**Calculated defect formation energy, outward shift of the neighbours and maximum shift of a host atom of point defects in crystals that contain oxygen**

Listed below are 7 point defects in crystals that contain oxygen with their defect formation energy, outward shift of the neighbours and maximum shift of a host atom. All values were computed with PBE using the unnamed plane-wave code.

```
crystal,crystal structure,defect,defect formation energy (eV),mean outward shift of neighbours (Å),max. shift of a host atom (Å)
ScAgO2,P6_3/mmc,"Ag-on-Sc antisite, cell of 32 atoms",9.55,0.10,0.101
Mg3ZnO4,Cmmm,"Mg vacancy (site 1 of 2), cell of 31 atoms",7.69,0.13,0.150
BaBe3O4,P-62c,"Be vacancy (3-fold site), cell of 63 atoms",7.74,0.22,0.219
TaNbO5,Immm,"O vacancy (site 1 of 5), cell of 41 atoms",4.89,0.11,0.259
Ba2TiPbO6,P4mm,"O vacancy (6-fold site), cell of 39 atoms",1.79,-0.12,0.361
YAlO3,Pnma,"Al-on-Y antisite, cell of 40 atoms",3.50,-0.09,0.470
BaSrIn2O5,Cc,"In vacancy (4-fold site), cell of 35 atoms",6.71,0.53,1.288
```

A larger maximum shift of a host atom mostly goes with a lower defect formation energy in these crystals. The trend does not hold for the In vacancy in BaSrIn2O5 relative to the O vacancy in Ba2TiPbO6: maximum shift of a host atom 1.288 Å against 0.361 Å, defect formation energy 6.71 eV against 1.79 eV. The crystal with the larger maximum shift of a host atom thus has the higher defect formation energy. The Ag-on-Sc antisite in ScAgO2 has the highest defect formation energy in the table, 9.55 eV. The lowest is that of the O vacancy in Ba2TiPbO6, 1.79 eV.

Defects: neutral. Reference for exchanged atoms: the pure elements.